The table below lists the elastic constant C12 and elastic constant C44 of 8 crystals that contain sulfur, calculated at the Stillinger-Weber level with LAMMPS 22 Jul 2025.

<table>
<tr><th>crystal</th><th>structure</th><th>C12 (GPa)</th><th>C44 (GPa)</th></tr>
<tr><td>Zn4Hg2SeS5</td><td>P3m1</td><td>63.1</td><td>21.2</td></tr>
<tr><td>Zn2Hg2TeSe2S</td><td>P3m1</td><td>52.9</td><td>22.2</td></tr>
<tr><td>ZnHg4S5</td><td>R3m</td><td>58.3</td><td>23.1</td></tr>
<tr><td>ZnHgS2</td><td>R3m</td><td>66.2</td><td>23.3</td></tr>
<tr><td>Zn2Cd5Se6S</td><td>R3m</td><td>39.0</td><td>26.8</td></tr>
<tr><td>Zn3CdSeS3</td><td>R3m</td><td>58.1</td><td>34.4</td></tr>
<tr><td>Cd7Se2S5</td><td>R3m</td><td>33.8</td><td>35.6</td></tr>
<tr><td>CdS</td><td>wurtzite</td><td>34.4</td><td>39.0</td></tr>
</table>

- At the top of the range for elastic constant C44 is CdS, with 39.0 GPa. At the bottom is Zn4Hg2SeS5, with 21.2 GPa.
- Broadly, elastic constant C44 and elastic constant C12 move in opposite directions: where the elastic constant C44 is higher, the elastic constant C12 is usually lower.
- Compare ZnHgS2 with Zn2Hg2TeSe2S: elastic constant C44 23.3 GPa against 22.2 GPa, elastic constant C12 66.2 GPa against 52.9 GPa. Here the higher elastic constant C44 comes with a higher elastic constant C12, contrary to the tendency.
- Averaged over the 4 crystals that contain cadmium, the elastic constant C44 is 34.0 GPa. For the others the mean is 22.4 GPa.